### Change in volume per atom and density of states near the Fermi level of point defects in crystals that contain aluminium

The table gives calculated values of the change in volume per atom and density of states near the Fermi level for 11 point defects in crystals that contain aluminium. The calculations were done in VASP 6.6.1 with PBE.

```
crystal	crystal structure	defect	change in volume (%)	DOS within 0.4 eV of the Fermi level (states/eV per atom)
AlCo3Pt2	P2/m	25% Zn	-1.67	1.140
TiAlCo2	P4/mmm	12.5% Fe	0.01	0.614
TiAl4W	I-4m2	Hf-doped, cell of 24 atoms	1.62	0.592
AlNi	P4/mmm	Fe-doped, −1% biaxial strain in the (001) plane, cell of 32 atoms	-0.12	0.469
Al	fcc	3.7% In	2.39	0.421
Al4Ni3Pt	P4/mmm	8.33% Ag	2.31	0.396
Ti3AlC2	P6_3/mmc	8.33% P	2.42	0.354
HfAl3	I4/mmm	Pb-doped, cell of 36 atoms	1.77	0.314
TaAlSiC	R3m	14.3% Ag	1.81	0.305
TiTaNbAl9	Fmm2	Zn-doped, cell of 36 atoms	-0.02	0.299
AlAg	WC type	5.56% Pd	-0.87	0.270
```

Looking at the density of states near the Fermi level, the two ends of the range are AlCo3Pt2 with 25% Zn with 1.140 states/eV per atom and AlAg with 5.56% Pd with 0.270 states/eV per atom. The change in volume per atom and the density of states near the Fermi level do not seem to be related in any clear way for these crystals.